Substitution energy, distance to the site's neighbours and change in volume per atom of point defects in crystals that contain silicon: calculated values

Below are 13 point defects in crystals that contain silicon. Their substitution energy, distance to the site's neighbours and change in volume per atom were computed at the PBE level with Quantum ESPRESSO 7.5.

| crystal | crystal structure | defect | substitution energy (eV) | mean distance to neighbours (Å) | change in volume (%) |
|---|---|---|---|---|---|
| MoSi2C3 | P3m1 | N-doped, cell of 48 atoms | -1.526 | 1.99 | -0.36 |
| Si2GeC | P3m1 | B-doped, cell of 32 atoms | -0.969 | 2.06 | 0.98 |
| LaFeSi | P4/nmm | Ni-doped, cell of 24 atoms | -0.505 | 2.38 | -0.06 |
| MoSi2 | Fmmm | Nb-doped, +0.75% biaxial strain in the (110) plane, cell of 27 atoms | 0.136 | 2.65 | 0.35 |
| TiCoNiSi3 | R3m | V-doped, −1% biaxial strain in the (0001) plane, cell of 24 atoms | 0.269 | 2.57 | -0.79 |
| PdPtSi2 | P4mm | Ge-doped, cell of 32 atoms | 0.356 | 2.60 | 0.71 |
| SiC | R-3m | P-doped, cell of 28 atoms | 0.848 | 1.86 | -1.14 |
| Si2GeN4 | P1 | Ga-doped, cell of 28 atoms | 1.246 | 1.90 | 0.87 |
| GeSiC2 | R3m | In-doped, cell of 28 atoms | 1.983 | 2.21 | 3.03 |
| Si5Ge | Imm2 | Mg-doped, cell of 30 atoms | 1.988 | 2.58 | 1.71 |
| WSi2 | I4/mmm | In-doped, cell of 27 atoms | 2.446 | 2.72 | 2.53 |
| Si3GeO8 | Cmmm | B-doped, cell of 24 atoms | 4.406 | 1.95 | 2.23 |
| Si3N4 | P6_3/m | In-doped, cell of 28 atoms | 5.754 | 2.03 | 4.97 |

Of all the crystals, In-doped Si3N4 has the highest substitution energy, with 5.754 eV. At the other end stands N-doped MoSi2C3, with -1.526 eV. There is a general trend between the substitution energy and the change in volume per atom. It is not strict, but a higher substitution energy mostly means a larger change in volume per atom. P-doped SiC and B-doped Si2GeC run against this tendency. Although P-doped SiC has the higher substitution energy (0.848 eV, compared with -0.969 eV for B-doped Si2GeC), its change in volume per atom of -1.14 % is smaller than the 0.98 % of B-doped Si2GeC. Every defect in this exercise is neutral. The defect energies are taken relative to the pure elements.